We calculated the static permittivity and lattice parameter c of 8 crystals of space group R-3c with PBE in Quantum ESPRESSO 7.5, and the results are listed below.

```json
[
  {"crystal": "Ga2O3", "static relative permittivity": 16.48, "c (Å)": 13.631},
  {"crystal": "ScBO3", "static relative permittivity": 15.24, "c (Å)": 15.464},
  {"crystal": "Al2O3", "static relative permittivity": 11.02, "c (Å)": 13.143},
  {"crystal": "CdCO3", "static relative permittivity": 10.55, "c (Å)": 16.670},
  {"crystal": "InBO3", "static relative permittivity": 10.38, "c (Å)": 15.716},
  {"crystal": "TlF3", "static relative permittivity": 9.07, "c (Å)": 15.365},
  {"crystal": "LiNO3", "static relative permittivity": 8.48, "c (Å)": 15.406},
  {"crystal": "MgCO3", "static relative permittivity": 7.21, "c (Å)": 15.223}
]
```

Sorting by lattice parameter c leaves the static permittivity scattered without a clear pattern. With lattice parameter c values of 15.464 Å and 15.365 Å, ScBO3 and TlF3 are hard to tell apart, but their static permittivity of 15.24 and 9.07 sets them clearly apart. Of all the crystals in the table, Ga2O3 has the highest static permittivity at 16.48, while MgCO3 has the lowest static permittivity at 7.21.